Data set: density and volume per atom of crystals that contain nickel

What follows is a table of density and volume per atom for 14 crystals that contain nickel, computed with the unnamed plane-wave code at the r2SCAN level. The mean atomic mass is included for reference and comes from the formula, not from the calculations.

```
crystal                mean atomic mass (u)  density (g/cm³)  volume per atom (Å³)
NiCuSn8 (C222)                       107.19            7.627                23.337
NiPtGe2 (Pmc2_1)                      99.76           11.152                14.854
Ni3Sn2Sb2 (C2/m)                      93.86            8.605                18.113
NiPbC (half-Heusler)                  92.63            9.936                15.481
In2Ni4CuAg (Pm)                       79.48            9.652                13.673
Ni2CuSn (Pmmm)                        74.91            9.588                12.974
ZrNiGe (half-Heusler)                 74.18            7.358                16.741
ZrTiNi2 (Heusler)                     64.12            7.166                14.857
NiCu3 (R-3m)                          62.33            9.306                11.123
Ba2NiMoO6 (Fm-3m)                     52.53            6.687                13.045
Ti2AlNi2P (R3m)                       45.18            5.198                14.433
Al4Fe2CoNi (P4/mmm)                   42.16            6.130                11.419
KYNiO3 (Imm2)                         39.12            5.032                12.907
NiH (rock salt)                       29.85            7.957                 6.229
```

Among the crystals listed, the highest density belongs to NiPtGe2 (11.152 g/cm³) and the lowest density to KYNiO3 (5.032 g/cm³). Across the table, crystals with a higher mean atomic mass tend to have a higher density as well, although the trend is not strict.

Set against In2Ni4CuAg, NiCuSn8 breaks the pattern: with 107.19 u its mean atomic mass is higher than the 79.48 u of In2Ni4CuAg, but with 7.627 g/cm³ its density is lower than the 9.652 g/cm³ of In2Ni4CuAg. Although the atoms of NiCuSn8 are heavier on average than those of In2Ni4CuAg, NiCuSn8 has the lower density. Density is the mean atomic mass divided by the volume per atom, and the volume per atom of NiCuSn8, 23.337 Å³, is larger than the 13.673 Å³ of In2Ni4CuAg, which is enough to explain the result. The crystals Ba2NiMoO6 and NiH likewise depart from the tendency. Although Ba2NiMoO6 has the higher mean atomic mass of the two, 52.53 u against 29.85 u for NiH, it shows the lower density, 6.687 g/cm³ against 7.957 g/cm³. The lower density of Ba2NiMoO6 despite its heavier atoms comes down to the space they occupy. Each atom of Ba2NiMoO6 has 13.045 Å³ of volume, compared with 6.229 Å³ for NiH, and because density is mean atomic mass over volume per atom, the extra room outweighs the extra mass. Whether every crystal in this set can be made is not something these calculations reveal, and some of the structures exist only on paper.